## Distance to the site's neighbours, change in volume per atom and substitution energy across point defects in crystals that contain gold, as calculated

Using r2SCAN+SOC as implemented in the unnamed plane-wave code, we computed the distance to the site's neighbours, change in volume per atom and substitution energy of 6 point defects in crystals that contain gold, and the table shows them side by side.

```
crystal,crystal structure,defect,mean distance to neighbours (Å),change in volume (%),substitution energy (eV)
Ta3Au,Pm-3n,"Hf-doped, cell of 32 atoms",3.050,0.50,-0.341
Au,fcc,"Sc-doped, cell of 27 atoms",2.887,0.44,-2.413
Nb3Au2,I4/mmm,"Ag-doped, cell of 25 atoms",3.031,-0.02,0.729
Au5Sn,R32,"Zr-doped, cell of 24 atoms",2.912,-0.28,-1.955
CuAu,P4/mmm,"Pt-doped, cell of 32 atoms",2.712,-0.47,-0.272
Cu3Au,Cu3Au type,"Zn-doped, cell of 32 atoms",2.589,-0.87,0.079
```

Of all the crystals listed, Hf-doped Ta3Au has the largest distance to the site's neighbours (3.050 Å) and Zn-doped Cu3Au the smallest distance to the site's neighbours (2.589 Å). Crystals with a larger distance to the site's neighbours tend to have a larger change in volume per atom as well. Ag-doped Nb3Au2 and Sc-doped Au do not fit the pattern. The distance to the site's neighbours of Ag-doped Nb3Au2, 3.031 Å, is larger than that of Sc-doped Au, 2.887 Å, but its change in volume per atom is smaller: −0.02 % versus 0.44 %.

The energies given are those of neutral defects, where atoms are exchanged with the pure elements.